## Effective hole mass, formation energy and effective electron mass of crystals of space group I-4

Here are 12 crystals of space group I-4. The columns show effective hole mass, formation energy and effective electron mass. These are calculated values. The method is HSE06, and the program is VASP 6.6.1.

| crystal | hole mass (mₑ) | formation energy (eV/atom) | electron mass (mₑ) |
|---|---|---|---|
| ScInAg2S4 | 2.100 | -0.908 | 0.37 |
| Li2InBS4 | 0.696 | -0.943 | 0.42 |
| ZnAlCdAgS4 | 0.706 | -0.866 | 0.21 |
| InCdAgSiSe4 | 0.705 | -0.313 | 0.40 |
| InTlAg2S4 | 0.331 | -0.376 | 0.13 |
| AlCdCuHgSe4 | 0.318 | -0.671 | 0.11 |
| Ga4SiGeSe2 | 0.184 | -0.328 | 0.08 |
| Be2GeSnP4 | 0.255 | -0.302 | 0.35 |
| BeCdGe2As4 | 0.158 | -0.172 | 0.21 |
| AlCuHg2Se4 | 0.229 | -0.560 | 0.08 |
| NaGa2AgSe4 | 0.450 | -0.776 | 0.17 |
| Be2SiSnAs4 | 0.208 | -0.278 | 0.29 |

Among these crystals, BeCdGe2As4 has the highest formation energy. Li2InBS4 has the lowest one. Compare the formation energy with the effective hole mass. Crystals with a higher formation energy mostly have a smaller effective hole mass. This is a tendency, not a rule. An exception is InCdAgSiSe4 compared with AlCdCuHgSe4. Its formation energy is higher: -0.313 eV/atom versus -0.671 eV/atom. Its effective hole mass is larger: 0.705 mₑ versus 0.318 mₑ.